Mean nearest-neighbour distance, maximum zone-centre phonon frequency without LO shift, shear modulus and elastic constant C44 across crystals that contain mercury

Below are 20 crystals that contain mercury. The mean nearest-neighbour distance, maximum zone-centre phonon frequency without LO shift, shear modulus and elastic constant C44 in the table come from LDA calculations run in CP2K.

```
crystal       structure  mean nearest-neighbour distance (Å)  max. phonon at Γ, no LO shift (cm⁻¹)  shear modulus (GPa)  C44 (GPa)
ZnHgS2           P6_3mc                                 2.35                                344.24                   24       21.9
ZnHgSe2          P6_3mc                                 2.48                                236.28                   20       18.7
CaHgSO           P6_3mc                                 2.28                                526.74                   19       12.5
HgZnTe2             R3m                                 2.66                                182.05                   19       17.1
HgZnTe2            P3m1                                 2.67                                180.75                   19       15.7
MgHgS2              R3m                                 2.47                                341.64                   17       14.2
Cd2Hg2SeS3         P3m1                                 2.53                                290.04                   16       13.9
CdHgSeS             R3m                                 2.54                                264.81                   16       14.0
Hg5Se2S3            R3m                                 2.55                                281.46                   15       12.7
Cd4HgTe5            R3m                                 2.79                                166.54                   15       13.1
HgSe        zinc blende                                 2.63                                136.99                   15       23.2
HgTe        zinc blende                                 2.80                                118.66                   15       21.5
HgCdTe2            P3m1                                 2.80                                151.51                   14       11.9
CsHgSb         P6_3/mmc                                 3.17                                131.61                   14       11.5
CdHg2Te2S          P3m1                                 2.66                                265.75                   14       12.2
Hg2TeSe             R3m                                 2.67                                169.34                   14       12.2
CaCdHg6S8         P-42m                                 2.53                                310.77                   13       17.8
Cs2HgSnTe4        I-42m                                 3.01                                184.02                   10        7.8
CdHgI4            P-4m2                                 2.79                                170.36                    7        8.6
Hg2AsBr             R3m                                 2.62                                198.55                    5        1.0
```

The extremes of the elastic constant C44 are HgSe at 23.2 GPa and Hg2AsBr at 1.0 GPa. There is a tendency for the elastic constant C44 to be higher where the shear modulus is higher. CaHgSO has a higher shear modulus than CaCdHg6S8 (19 GPa vs. 13 GPa), yet the elastic constant C44 of CaHgSO is lower: 12.5 GPa vs. 17.8 GPa. Split the table into the 4 crystals that contain zinc and the others: the mean elastic constant C44 is 18.4 GPa for the first group and 13.0 GPa for the second.

Calculations of this kind do not show whether all of these crystals can be made, and some of them exist only on paper.